### Calculated mean nearest-neighbour distance, elastic constant C11, elastic constant C44 and elastic constant C12 of crystals that contain copper

Below are the mean nearest-neighbour distance, elastic constant C11, elastic constant C44 and elastic constant C12 of 9 crystals that contain copper, obtained from PBEsol calculations in VASP.

| crystal | mean nearest-neighbour distance (Å) | C11 (GPa) | C44 (GPa) | C12 (GPa) |
|---|---|---|---|---|
| KCuTe (P6_3/mmc) | 2.88 | 93 | 13.80 | 36 |
| NaCu2 (cubic Laves) | 2.66 | 113 | 40.88 | 48 |
| Cu3Bi2 (P-3m1) | 2.64 | 81 | 41.66 | 78 |
| In3NiCu (P3m1) | 2.62 | 138 | 47.84 | 81 |
| AlCu2Ag (F-43m) | 2.60 | 138 | 81.32 | 138 |
| AlCuPt (P3m1) | 2.55 | 235 | 61.12 | 126 |
| GaCuS2 (P4/mmm) | 2.45 | 161 | 51.13 | 69 |
| CaCuH3 (cubic perovskite) | 1.93 | 145 | 54.98 | 52 |
| CuO (wurtzite) | 1.90 | 156 | 18.23 | 129 |

Among these crystals, the mean nearest-neighbour distance is largest for KCuTe (2.88 Å) and smallest for CuO (1.90 Å). Crystals with a higher elastic constant C11 tend to have a smaller mean nearest-neighbour distance. One departure from this trend concerns AlCuPt and CaCuH3. Although the elastic constant C11 of AlCuPt is higher (235 GPa versus 145 GPa), its mean nearest-neighbour distance is larger (2.55 Å versus 1.93 Å).